### Computed minimum optical phonon frequency and maximum zone-centre phonon frequency without LO shift of some crystals of space group P6_3/mmc

Here we compare 10 crystals of space group P6_3/mmc by their minimum optical phonon frequency and maximum zone-centre phonon frequency without LO shift. The values are not measured but calculated, with PET-OMAD-S in UPET.

```
crystal  min. optical phonon at Γ (cm⁻¹)  max. phonon at Γ, no LO shift (cm⁻¹)
SiO2                              -83.34                                  1238
BaInAs                            -52.58                                   163
InSiB                             -47.38                                   783
Hf3Ge2                            -33.11                                   244
Zr3As                              13.36                                   236
LuGaO3                             66.25                                   628
Na3P                               85.57                                   231
Mn3Ir                             113.50                                   282
Al3Ir                             123.55                                   416
CaHCl                             145.00                                  1125
```

No crystal in the table exceeds SiO2 in maximum zone-centre phonon frequency without LO shift, which reaches 1238 cm⁻¹ there, and none falls below BaInAs, at 163 cm⁻¹. The maximum zone-centre phonon frequency without LO shift and the minimum optical phonon frequency of these crystals do not appear to be related in any clear way.

Frequencies listed with a minus sign are imaginary frequencies. Where one appears, the structure is not stable in the form given.